Below are calculated values of the density and volume per atom for 12 crystals of two elements. The method is PBE, and the program is VASP. The mean atomic mass depends only on the formula, not on the calculations.

| crystal | mean atomic mass (u) | density (g/cm³) | volume per atom (Å³) |
|---|---|---|---|
| Cs3Sc (Im-3m) | 110.92 | 2.41 | 76.43 |
| Hf3Te (ReO3 type) | 165.77 | 7.40 | 37.19 |
| AsTe2 (fluorite) | 110.04 | 6.12 | 29.84 |
| BaMo3 (P6_3/mmc) | 106.30 | 6.37 | 27.71 |
| Ge3Sn2 (P-3m1) | 91.06 | 6.19 | 24.42 |
| BeTe2 (I4_1/amd) | 88.07 | 6.37 | 22.95 |
| Al5P2 (I-4m2) | 28.12 | 2.26 | 20.67 |
| PtGe3 (P4_2/nmc) | 103.24 | 9.33 | 18.37 |
| LiCl (CsCl type) | 21.20 | 2.02 | 17.39 |
| Pd4B (Pmm2) | 87.30 | 9.88 | 14.67 |
| Ni4Si3 (Cm) | 45.58 | 6.09 | 12.42 |
| SiC (Cmm2) | 20.05 | 3.17 | 10.50 |

The volume per atom is largest for Cs3Sc, with 76.43 Å³. It is smallest for SiC, with 10.50 Å³. The table shows a link between the two properties. A larger volume per atom mostly comes with a higher mean atomic mass.

BeTe2 and PtGe3 go against this tendency. The volume per atom of BeTe2 is larger, 22.95 Å³ against 18.37 Å³. Yet its mean atomic mass is lower, 88.07 u against 103.24 u. The same holds for Al5P2 and Pd4B. The volume per atom of Al5P2 is 20.67 Å³, and that of Pd4B is 14.67 Å³. So Al5P2 has the larger volume per atom. But the mean atomic mass of Al5P2 is lower, with 28.12 u against 87.30 u.